### Results for antimony vacancies: defect formation energy and outward shift of the neighbours

We calculated defect formation energy and outward shift of the neighbours for 12 antimony vacancies with PBEsol in VASP 6.6.1, and the results are collected in the table below.

```
crystal	crystal structure	defect	defect formation energy (eV)	mean outward shift of neighbours (Å)
Ga3In4Sb3As4	Cm	Sb vacancy (next to 4 In), cell of 27 atoms	1.82	-0.376
Sb4AsTe4Br	–	Sb vacancy (site 4 of 4), sheet, cell of 19 atoms	1.25	-0.347
In4Sb3As	R3m	Sb vacancy (site 3 of 3), cell of 31 atoms	2.09	-0.301
B2SbAs	R3m	Sb vacancy, cell of 27 atoms	4.81	-0.090
SbTeCl	–	Sb vacancy, sheet, cell of 35 atoms	2.29	-0.087
NaBeSb	P6_3/mmc	Sb vacancy, −1.6% biaxial strain in the (0001) plane, cell of 23 atoms	3.87	-0.032
Ti3Sb	Pm-3n	Sb vacancy, cell of 31 atoms	3.05	-0.014
InB4Sb4P	I-4	Sb vacancy, cell of 29 atoms	1.45	0.005
AlB4Sb4N	R3m	Sb vacancy (site 4 of 4), cell of 29 atoms	4.75	0.034
LiSbSe2	R-3m	Sb vacancy, cell of 27 atoms	1.85	0.103
Sb2Te2Se	–	Sb vacancy (next to 3 Se and 3 Te), sheet, cell of 34 atoms	1.70	0.104
YNiSb	half-Heusler	Sb vacancy, cell of 23 atoms	4.51	0.153
```

The defect formation energy is highest for the Sb vacancy in B2SbAs, at 4.81 eV, and lowest for the Sb vacancy in Sb4AsTe4Br, at 1.25 eV. Knowing the outward shift of the neighbours of a crystal here tells you little about its defect formation energy. Taking the 3 crystals that contain tellurium as one group, their mean defect formation energy is 1.75 eV, while the rest of the table averages 3.13 eV.